The table lists the effective electron mass, volume per atom and minimum optical phonon frequency of 7 crystals of space group P3m1. We calculate all values with r2SCAN+rVV10 in the unnamed plane-wave code.

| crystal | electron mass (mₑ) | volume per atom (Å³) | min. optical phonon at Γ (cm⁻¹) |
|---|---|---|---|
| MgZnO2 | 0.3 | 11.72 | 133 |
| Zn2Cd2SeS3 | 0.2 | 22.86 | 19 |
| Ga3InSe4 | 0.1 | 25.65 | 19 |
| Zn2TeSe | 0.1 | 25.26 | 46 |
| YGaP2 | 0.1 | 25.46 | 43 |
| GaIn3Te2Se2 | 0.1 | 31.24 | 17 |
| YGaInN3 | 0.2 | 12.11 | 78 |

A larger effective electron mass mostly goes with a smaller volume per atom in this set. The 4 crystals that contain selenium have a mean volume per atom of 26.25 Å³, and the remaining ones a mean volume per atom of 16.43 Å³. GaIn3Te2Se2 has the largest volume per atom in the table (31.24 Å³), and MgZnO2 has the smallest volume per atom (11.72 Å³).